Calculated values of defect formation energy and maximum atomic spin moment are reported here for 19 point defects in crystals that contain copper. They were obtained with VASP 6.6.1 at the PBE level.

| crystal | crystal structure | defect | defect formation energy (eV) | max. spin moment of an atom (μB) |
|---|---|---|---|---|
| CoCu6Pt | P4/mmm | Cu-on-Pt antisite, cell of 32 atoms | 0.48 | 1.50 |
| AlCuSnO4 | Imma | Sn-on-Al antisite, cell of 28 atoms | 4.04 | 0.10 |
| Li5CuCl6 | P3m1 | Li vacancy (site 3 of 5), cell of 35 atoms | 3.18 | 0.24 |
| La3CuGeSe7 | P6_3 | Cu-on-Se antisite (site 1 of 3), cell of 24 atoms | 2.97 | 0.09 |
| AlInCu2O4 | P-3m1 | In vacancy, cell of 31 atoms | 4.89 | 0.22 |
| FeCuIr4Se8 | F-43m | Se vacancy (next to 1 Fe and 3 Ir), cell of 27 atoms | 3.08 | 3.04 |
| Ni2Cu | CdI2 type | Ni-on-Cu antisite, cell of 27 atoms | 0.09 | 0.55 |
| In2CuO4 | spinel | In interstitial, cell of 29 atoms | −1.56 | 0.39 |
| AlGaCu2O4 | P-3m1 | Cu-on-Ga antisite, cell of 32 atoms | 3.28 | 0.76 |
| Ba2NaCu2AgO4 | P-1 | Cu vacancy (8-fold site), cell of 29 atoms | 1.23 | 0.14 |
| Li2CuO2 | Immm | Li interstitial, cell of 26 atoms | −0.29 | 0.48 |
| CoCu2SiS4 | I-42m | Si-on-Cu antisite, cell of 32 atoms | 1.47 | 1.81 |
| GaInCu2O4 | P-6m2 | O interstitial, cell of 49 atoms | 0.14 | 0.43 |
| GaInCuO4 | R3m | O vacancy (next to 1 Ga), cell of 27 atoms | 3.03 | 0.41 |
| CoNiCu | P3m1 | Ni vacancy, cell of 26 atoms | 1.58 | 1.71 |
| LaCuO2 | R-3m | Cu vacancy, cell of 31 atoms | 1.48 | 0.13 |
| CuRhO2 | R-3m | Cu-on-Rh antisite, cell of 28 atoms | 0.31 | 0.65 |
| MgCu2O4 | I4_1/a | Cu-on-Mg antisite, cell of 28 atoms | 4.91 | 0.51 |
| MnCuAs | P4/nmm | Mn vacancy, cell of 23 atoms | −0.12 | 3.52 |

Within this set, the defect formation energy shows no systematic dependence on the maximum atomic spin moment.

The defects considered are neutral. Defect energies are given with respect to the pure elements as the reservoirs for added or removed atoms.